Band gap, effective electron mass and formation energy of crystals that contain lanthanum

All values in the following table come from r2SCAN calculations in VASP 6.6.1 and give the band gap, effective electron mass and formation energy of 8 crystals that contain lanthanum.

| crystal | band gap (eV) | electron mass (mₑ) | formation energy (eV/atom) |
|---|---|---|---|
| LaSc3Se6 (Imm2) | 1.0 | 0.67 | −1.92 |
| LaAlS3 (R-3c) | 1.8 | 0.73 | −1.81 |
| La4Zr2SiO12 (R-3) | 4.7 | 2.47 | −3.66 |
| LaLuSc2O6 (P4/mmm) | 3.2 | 0.66 | −3.46 |
| LaMnSbO (P4/nmm) | 0.7 | 3.09 | −2.06 |
| LaAlAg2O4 (C2/m) | 1.8 | 0.46 | −2.12 |
| La2BeSb2Te (P-6m2) | 0.9 | 0.57 | −0.83 |
| CaLa2S4 (I-42d) | 2.5 | 0.68 | −2.50 |

The largest effective electron mass in the table belongs to LaMnSbO (3.09 mₑ), and the smallest to LaAlAg2O4 (0.46 mₑ). No clear trend links the formation energy to the effective electron mass in the data shown here. The 4 crystals that contain oxygen have a mean effective electron mass of 1.67 mₑ, while the others average 0.66 mₑ.